Data brief on crystals that contain magnesium: minimum direct gap, formation energy and volume per atom

This brief covers 11 crystals that contain magnesium. The minimum direct gap, formation energy and volume per atom in the table come from my MS1 calculations in VASP 6.6.1. The column for mean atomic mass is derived from each formula, not computed.

```
crystal     structure  mean atomic mass (u)  minimum direct gap (eV)  formation energy (eV/atom)  volume per atom (Å³)
Mg3BN3         P4/mmm                    18                      0.8                     -0.8676                10.697
MgGeN2          I-42d                    31                      3.1                     -0.6279                11.683
MgTiN2          I-42d                    25                      3.1                     -1.2899                12.549
MgS         rock salt                    28                      4.8                     -1.5552                17.628
MgS         NiAs type                    28                      4.6                     -1.5340                17.711
MgZn3S4          P3m1                    44                      2.8                     -0.9807                20.575
MgGeP2          I-42d                    40                      2.0                     -0.3938                22.122
MgS          wurtzite                    28                      4.4                     -1.5792                22.792
MgS       zinc blende                    28                      4.4                     -1.5712                22.802
MgZn3Se4         P3m1                    67                      1.9                     -0.8387                23.866
MgGeAs2         I-42d                    62                      1.2                     -0.3271                24.991
```

For volume per atom, the range runs from 10.697 Å³ for Mg3BN3 up to 24.991 Å³ for MgGeAs2. The volume per atom and the mean atomic mass tend to rise together in this table. I note an exception in MgS (zinc blende) and MgZn3S4. The volume per atom is 22.802 Å³ for MgS (zinc blende) and 20.575 Å³ for MgZn3S4, and the mean atomic mass is 28 u and 44 u, so the mean atomic mass of MgS (zinc blende) is lower. A second exception: MgS (NiAs type) has the larger volume per atom (17.711 Å³ against 11.683 Å³ for MgGeN2), yet its mean atomic mass is lower (28 u against 31 u).